The following table gives calculated values of shear modulus and elastic constant C33 for 15 crystals that contain cadmium. All calculations used PBE and were run in VASP.

```
crystal     structure  shear modulus (GPa)  C33 (GPa)
Mg2ZnCdO4         R3m                70.80     282.97
Mg3Zn2CdO6       P3m1                37.01     167.54
Mg2ZnCdO4        P4mm                51.15     115.13
Cd5Se4S           R3m                15.24      77.46
CdSe         wurtzite                14.68      72.90
Li2CdSiS4         I-4                18.38      57.19
Zn4CdTeS4         R3m                25.45     113.17
CdSnO3            R-3                41.31     160.54
Cd3Te2Se         P3m1                13.64      63.94
BaCd2As2        P-3m1                26.06      77.23
BeCdSi2P4         I-4                51.84     133.33
CdSe           P3_221                17.65      71.52
ZnCd2Se3         P3m1                17.29      86.02
ZnCd3HgTe5        R3m                14.24      64.92
Mg2CdPI2Cl     P4/mmm                23.08      74.59
```

As a rule, though not without exception, a crystal with a higher elastic constant C33 also has a higher shear modulus. An exception: CdSe (wurtzite) has a higher elastic constant C33 than Li2CdSiS4 (72.90 GPa and 57.19 GPa), but the shear modulus of CdSe (wurtzite), 14.68 GPa, is lower than that of Li2CdSiS4, 18.38 GPa. The tendency fails for ZnCd2Se3 and Mg2CdPI2Cl too. Although the elastic constant C33 of ZnCd2Se3, 86.02 GPa, is higher than that of Mg2CdPI2Cl, 74.59 GPa, the shear modulus of ZnCd2Se3, 17.29 GPa, is lower than that of Mg2CdPI2Cl, 23.08 GPa. The elastic constant C33 hardly separates Mg2ZnCdO4 (P4mm) (115.13 GPa) from Zn4CdTeS4 (113.17 GPa). The shear modulus does: 51.15 GPa against 25.45 GPa.